**Degree of spin polarisation near the Fermi level, density of states near the Fermi level and maximum atomic spin moment of crystals of space group P2/m**

For 17 crystals of space group P2/m, the table gives the degree of spin polarisation near the Fermi level, density of states near the Fermi level and maximum atomic spin moment, as calculated with r2SCAN in VASP 6.6.1. All structures were first relaxed with PBEsol. The mean atomic mass follows directly from the formula and was not calculated.

```
crystal     degree of spin polarisation (%)  DOS within 0.2 eV of the Fermi level (states/eV per atom)  mean atomic mass (u)  max. spin moment of an atom (μB)
CoAgAu2Sn4                               13                                                        0.4                 129.4                              0.85
CoPt                                     65                                                        0.8                 127.0                              2.06
FeCoNiPt                                 46                                                        0.6                  92.1                              3.11
Fe5Ni3Pt2                                51                                                        0.6                  84.5                              3.00
CoNiPd2                                  74                                                        1.0                  82.6                              2.11
CoNiRu2                                   7                                                        1.1                  79.9                              1.76
CoCu5                                    39                                                        0.5                  62.8                              1.84
NiCu                                     51                                                        0.7                  61.1                              0.66
Co3Ni                                    65                                                        0.8                  58.9                              1.84
CoNi                                     72                                                        0.9                  58.8                              1.90
FeNi3                                    69                                                        0.8                  58.0                              2.95
Fe7Co                                    54                                                        0.5                  56.2                              2.65
MnFe3                                    41                                                        0.7                  55.6                              2.40
MnNiPd2O4                                24                                                        0.3                  48.8                              3.01
NbVS4                                    59                                                        0.4                  45.3                              1.47
Al2CoNi                                  36                                                        0.5                  42.9                              1.10
MnCr3S4                                   7                                                        0.6                  42.4                              3.69
```

There is no clear relation between the mean atomic mass and the maximum atomic spin moment of these crystals. Of all entries, MnCr3S4 has the largest maximum atomic spin moment and NiCu the smallest: 3.69 μB and 0.66 μB.